## Films that contain gallium, with calculated work function and density of states near the Fermi level

The data cover 11 films that contain gallium. Their work function and density of states near the Fermi level were computed in GPAW 26.7.0 at the PBEsol level. Before these calculations, all structures were relaxed with PBE.

```
crystal,crystal structure,film,work function (eV),DOS within 0.2 eV of the Fermi level (states/eV per atom)
HfGa(11-20),WC type,7.8 Å,3.3,0.851
Zr2GaInC2N2(110),–,"9 Å, Ga at the surface",4.0,0.257
GaHg(001),P2_13,11.4 Å,4.2,0.311
Li5Ga6In4Ru5(110),–,"11 Å, In at the surface",4.3,0.523
LiGa2Ru(110),–,"11 Å, Ga at the surface",4.3,0.462
Ga3Ni2(0001),P-3m1,14.8 Å,4.5,0.279
Ga2Co3NiAs2(001),–,"9 Å, Ni at the surface",4.7,0.737
TiGa2Co3(110),–,"12 Å, Ti at the surface",4.7,0.829
GaPt(001),P2_13,9.9 Å,4.7,0.319
AlGa2Co3(110),–,"12 Å, Al at the surface",4.9,0.604
Ga3In3Bi4As2(001),–,"15 Å, As at the surface",5.1,0.381
```

Knowing the density of states near the Fermi level of a crystal here gives no clear hint about its work function.